# Computed elastic constant C33, lattice parameter a and elastic constant C13: crystals of space group P6/mmm that contain silicon

The table lists the elastic constant C33, lattice parameter a and elastic constant C13 of 6 crystals of space group P6/mmm that contain silicon, as calculated with PET-OMat-S in UPET.

\begin{tabular}{lrrr}
\hline
crystal & C33 (GPa) & a (Å) & C13 (GPa) \\
\hline
TiFe6Si6 & 372.1 & 4.8515 & 93 \\
Ni6MoSi6 & 450.7 & 4.8607 & 115 \\
ZrFe6Si6 & 386.3 & 4.8952 & 97 \\
GdNi2Si3 & 307.7 & 5.0928 & 55 \\
PrNi2Si3 & 269.9 & 5.1844 & 62 \\
LaOs3Si2 & 309.8 & 5.6341 & 157 \\
\hline
\end{tabular}

- In general, the elastic constant C33 is lower where the lattice parameter a is larger.
- Ni6MoSi6 and TiFe6Si6 go against this. Although the lattice parameter a of Ni6MoSi6 (4.8607 Å) is larger than that of TiFe6Si6 (4.8515 Å), a higher elastic constant C33 is obtained for Ni6MoSi6: 450.7 GPa against 372.1 GPa.
- TiFe6Si6 and Ni6MoSi6 are almost alike in lattice parameter a (4.8515 Å, 4.8607 Å) but clearly apart in elastic constant C33 (372.1 GPa, 450.7 GPa).
- For LaOs3Si2, a lattice parameter a of 5.6341 Å is calculated, which is the largest in the table. The smallest lattice parameter a is that of TiFe6Si6, 4.8515 Å.